### Outward shift of the neighbours and maximum atomic spin moment for a set of point defects in crystals that contain nitrogen

Given: the outward shift of the neighbours and maximum atomic spin moment of 6 point defects in crystals that contain nitrogen, as calculated with LDA in the unnamed plane-wave code.

| crystal | crystal structure | defect | mean outward shift of neighbours (Å) | max. spin moment of an atom (μB) |
|---|---|---|---|---|
| Sc3Al3GaIn4BN12 | P3 | In vacancy (site 3 of 4), cell of 23 atoms | 0.01 | 0.56 |
| MgSnN2 | R3m | Mg-on-Sn antisite, cell of 64 atoms | 0.00 | 0.51 |
| ScAlN2 | P3m1 | Sc vacancy, cell of 35 atoms | 0.00 | 0.46 |
| Al2GaInN4 | I-4 | Ga vacancy, cell of 39 atoms | 0.27 | 0.40 |
| Si5GeN8 | I-4 | Si vacancy (site 2 of 2), cell of 55 atoms | 0.20 | 0.34 |
| CaCN2 | R-3m | C vacancy, cell of 51 atoms | -0.59 | 0.32 |

At 0.27 Å, the outward shift of the neighbours of the Ga vacancy in Al2GaInN4 is the largest. At -0.59 Å, that of the C vacancy in CaCN2 is the smallest. Sorting by outward shift of the neighbours does not sort the crystals by maximum atomic spin moment in any clear way.